The table lists the formation energy, effective hole mass and effective electron mass of 9 crystals of four elements. All values were calculated with PW91 in VASP.

\begin{tabular}{lrrrr}
\hline
crystal & structure & formation energy (eV/atom) & hole mass (mₑ) & electron mass (mₑ) \\
\hline
Ga2InAsP2 & P3m1 & -0.32 & 0.09 & 0.04 \\
Zn2SiSnN4 & Pc & -0.35 & 0.52 & 0.18 \\
Zn2CdHgS4 & P3m1 & -0.57 & 0.32 & 0.10 \\
Zn6Te2Se3S & P3m1 & -0.62 & 0.21 & 0.08 \\
YAlAsP & Pmm2 & -0.72 & 0.83 & 0.43 \\
Li2TaNbSe6 & R3 & -0.77 & 0.49 & 0.37 \\
Mg2ScNbO6 & P4/mmm & -2.46 & 1.90 & 0.29 \\
Sc2AlGaO6 & P-6m2 & -3.07 & 1.21 & 0.55 \\
LaYSc2O6 & P4/mmm & -3.30 & 0.72 & 0.71 \\
\hline
\end{tabular}

- The formation energy ranges from -3.30 eV/atom for LaYSc2O6 to -0.32 eV/atom for Ga2InAsP2.
- The formation energy and the effective electron mass mostly move in opposite ways. A crystal with a higher formation energy usually has a smaller effective electron mass.
- The trend fails for Zn2SiSnN4 and Zn6Te2Se3S. Their formation energy values are -0.35 eV/atom and -0.62 eV/atom. Their effective electron mass values are 0.18 mₑ and 0.08 mₑ. The effective electron mass of Zn2SiSnN4 is larger, although its formation energy is higher.
- On average, the formation energy is -2.94 eV/atom for the crystals that contain oxygen, of which there are 3. It is -0.56 eV/atom for the rest.